We ran PBE calculations in VASP on 7 crystals of space group I-4m2 that contain silver, and the table shows the resulting Fermi velocity, lattice parameter a and formation energy. The mean atomic mass is not a result of the calculations but follows directly from the chemical formula.

| crystal | mean Fermi velocity (×10⁵ m/s) | a (Å) | formation energy (eV/atom) | mean atomic mass (u) |
|---|---|---|---|---|
| TiAlAgRu | 3.3 | 3.7762 | −0.264 | 71 |
| NbAlAgRu | 3.2 | 3.8328 | 0.004 | 82 |
| TaAlAgRu | 3.2 | 3.8379 | 0.023 | 104 |
| TiAgRu2 | 2.4 | 3.8887 | 0.078 | 89 |
| TiGa2Ag | 4.0 | 3.9070 | −0.156 | 74 |
| TiAl2Ag | 3.7 | 3.9291 | −0.163 | 52 |
| TiCu2Ag | 2.7 | 3.9836 | 0.061 | 71 |

As a rule of thumb for this table, a higher Fermi velocity goes along with a lower formation energy, though not in every case. The tendency does not hold for TiGa2Ag and TiAlAgRu. Although the Fermi velocity of TiGa2Ag is higher (4.0 ×10⁵ m/s against 3.3 ×10⁵ m/s), its formation energy is higher than that of TiAlAgRu (−0.156 eV/atom against −0.264 eV/atom).